# Calculated Poisson's ratio, heat capacity at 300 K, product of resistivity and mean free path and minimum optical phonon frequency of crystals of two elements

For 6 crystals of two elements, the Poisson's ratio, heat capacity at 300 K, product of resistivity and mean free path and minimum optical phonon frequency were calculated with PBEsol, using Quantum ESPRESSO 7.5, and the results are collected in the following table.

| crystal | structure | Poisson's ratio | isobaric heat capacity at 300 K (J/(K·mol of atoms)) | resistivity × mean free path (×10⁻¹⁶ Ω m²) | min. optical phonon at Γ (cm⁻¹) |
|---|---|---|---|---|---|
| NiCu | P4/mmm | 0.34 | 24.30 | 6.52 | 202.39 |
| HfRh3 | Cu3Au type | 0.28 | 24.71 | 7.05 | 135.37 |
| LiIr | WC type | 0.31 | 22.31 | 7.89 | 193.24 |
| Ni2Si | I4/mmm | 0.38 | 22.29 | 8.79 | 219.95 |
| CaSi | Cmcm | 0.21 | 23.45 | 24.04 | 151.16 |
| CaSi2 | R-3m | 0.20 | 22.34 | 37.20 | 170.21 |

A tendency can be seen in the table: where the Poisson's ratio is higher, the minimum optical phonon frequency is usually higher too. If HfRh3 is compared with CaSi2, the tendency is seen to be reversed. The Poisson's ratio of HfRh3 (0.28) is higher than that of CaSi2 (0.20), whereas its minimum optical phonon frequency (135.37 cm⁻¹) is lower than that of CaSi2 (170.21 cm⁻¹).